The following table gives maximum zone-centre phonon frequency without LO shift, shear modulus, minimum optical phonon frequency and formation energy for 10 crystals of space group Cm that contain arsenic. The values were obtained from SevenNet-l3i5 calculations performed with SevenNet 0.13.0.

| crystal | max. phonon at Γ, no LO shift (cm⁻¹) | shear modulus (GPa) | min. optical phonon at Γ (cm⁻¹) | formation energy (eV/atom) |
|---|---|---|---|---|
| AlGa4Sb2As3 | 313 | 25 | 55 | -0.2705 |
| AlGaIn3As5 | 323 | 25 | 51 | -0.3058 |
| Ga4In4As3P5 | 329 | 35 | 66 | -0.3027 |
| AlIn4SbAs4 | 332 | 21 | 48 | -0.2471 |
| Al3SbAs2 | 339 | 26 | 56 | -0.3603 |
| Al3SbAsP | 377 | 29 | 85 | -0.3992 |
| Al2GaBAs4 | 536 | 30 | 72 | -0.2151 |
| Al3GaIn2As3N3 | 562 | 25 | 70 | -0.2615 |
| Al2In4As3N3 | 592 | 21 | 52 | -0.1094 |
| AlGa5AsN5 | 613 | 61 | 75 | -0.3726 |

The table shows a tendency for shear modulus and minimum optical phonon frequency to increase together: where the shear modulus is higher, the minimum optical phonon frequency is mostly higher. Ga4In4As3P5 and Al3SbAsP run against this tendency. The shear modulus of Ga4In4As3P5 is higher (35 GPa against 29 GPa), yet its minimum optical phonon frequency is lower (66 cm⁻¹ against 85 cm⁻¹).